# Crystals of space group P4/mmm that contain nitrogen, mean nearest-neighbour distance, net spin moment per atom and density

For 6 crystals of space group P4/mmm that contain nitrogen, mean nearest-neighbour distance, net spin moment per atom and density were calculated with r2SCAN in VASP, and the table gives the results. The mean atomic mass is not a calculated result but follows from the formula.

```
crystal   mean nearest-neighbour distance (Å)  net moment per atom (μB)  mean atomic mass (u)  density (g/cm³)
HfVN2                                  2.1746                     0.532                 64.36            10.39
ZrNbV2N4                               2.1559                     0.500                 42.76             6.76
Hf3CrN4                                2.1545                     0.370                 80.44            12.06
TaVN2                                  2.1408                     0.515                 64.98            10.69
TaCrN2                                 2.1387                     0.695                 65.24            10.77
Ti3CrN4                                2.0897                     0.331                 31.45             5.55
```

Hf3CrN4 has the highest density in the table, 12.06 g/cm³. The lowest belongs to Ti3CrN4, with 5.55 g/cm³. Sorted by density, the crystals stand in exactly the same order as sorted by mean atomic mass.